# Minimum direct gap and density of crystals of space group Pnma

We calculated the minimum direct gap and density of 14 crystals of space group Pnma with r2SCAN, using VASP, and the results are collected in the table. Unlike the other columns, the mean atomic mass needs no calculation beyond the chemical formula.

| crystal | mean atomic mass (u) | minimum direct gap (eV) | density (g/cm³) |
|---|---|---|---|
| LiO | 11.47 | 3.53 | 2.37 |
| Li3VO4 | 16.97 | 4.31 | 2.62 |
| CsClO3 | 43.27 | 6.15 | 3.28 |
| BaSi2 | 64.50 | 1.16 | 3.63 |
| BaCl2 | 69.41 | 5.57 | 3.90 |
| Sr2Ge | 82.62 | 0.67 | 4.07 |
| CsGeI3 | 117.25 | 2.58 | 4.62 |
| CaGeO3 | 32.14 | 2.84 | 5.12 |
| CsPbI3 | 144.16 | 2.92 | 5.13 |
| PbCl2 | 92.70 | 4.44 | 5.79 |
| CuAgS | 67.83 | 0.69 | 6.34 |
| PbHBrO | 76.03 | 3.64 | 6.57 |
| Lu2S3 | 89.22 | 1.02 | 7.27 |
| Bi2Se3 | 130.97 | 1.27 | 7.32 |

Of all the crystals listed, Bi2Se3 has the highest density (7.32 g/cm³) and LiO the lowest (2.37 g/cm³). On the whole, crystals with a higher mean atomic mass also have a higher density, though the pattern is not without exceptions.

CsGeI3 does not fit this tendency: its mean atomic mass is higher than that of CuAgS (117.25 u against 67.83 u), yet its density is lower (4.62 g/cm³ against 6.34 g/cm³). Density is the mean atomic mass over the volume per atom. The atoms of CsGeI3 are heavier than those of CuAgS, but the volume per atom is larger by more, 42.2 Å³ against 17.8 Å³, and so CsGeI3 ends up less dense.